Calculated values of electron affinity, ionisation energy and minimum direct gap for 6 single layers follow. Method: PBEsol. Program: CP2K 2026.2. The crystal structures were relaxed beforehand with PBE.

```
crystal   electron affinity (eV)  ionisation energy (eV)  minimum direct gap (eV)
ZrSnF6                       2.0                    6.99                     4.96
P2SeS2                       3.8                    5.98                     2.27
As2SeS2                      3.8                    5.74                     2.16
Zr2TeSe3                     5.5                    5.74                     0.34
Sb2SeS2                      3.8                    5.54                     1.77
Bi2SeS2                      4.0                    5.22                     1.37
```

Of all entries, Zr2TeSe3 shows the largest electron affinity (5.5 eV) and ZrSnF6 the smallest electron affinity (2.0 eV). Where the minimum direct gap is larger, the electron affinity is usually smaller.